For 13 crystals that contain nickel the formation energy, volume per atom and density were computed with PET-OMat-S, using UPET 0.3.1, and the results are listed below.

```
crystal                  formation energy (eV/atom)  volume per atom (Å³)  density (g/cm³)
Co2Ni3Si10 (Immm)                            -0.416                13.009              4.9
MnNiRhGe (F-43m)                             -0.289                13.187              9.1
NiCu7 (Cmmm)                                  0.000                11.625              9.0
Al2Ni3P (R-3m)                               -0.481                12.083              6.0
Al2CoNi (Pmn2_1)                             -0.316                12.829              5.6
Ni2PdIrSi4 (Pm)                              -0.533                13.568              8.1
Fe4CoNi2Pt (P4mm)                            -0.018                12.159             10.2
Fe3CoNi3 (Imm2)                              -0.006                11.164              8.6
Mn2FeCoNi10Pd2 (I4/mmm)                      -0.079                11.791              9.0
MnCoNi2 (Pmm2)                               -0.052                11.200              8.6
Al2Ni3Pt3 (Pmmm)                             -0.623                13.210             12.8
Ni2Pd4Si3 (Amm2)                             -0.638                13.320              8.7
TiNiSiGe (Pmn2_1)                            -0.398                13.880              6.2
```

At the top end of the volume per atom column sits TiNiSiGe with 13.880 Å³. At the bottom end sits Fe3CoNi3 with 11.164 Å³. If you compare volumes per atom and formation energies, the crystals with the larger volumes per atom mostly have the lower formation energies. The trend does not hold everywhere. MnNiRhGe has a larger volume per atom than Al2Ni3P (13.187 Å³ vs. 12.083 Å³), and still its formation energy (-0.289 eV/atom) is higher than that of Al2Ni3P (-0.481 eV/atom). If you take only the 4 crystals that contain silicon, their mean volume per atom is 13.444 Å³. For the others it is 12.139 Å³.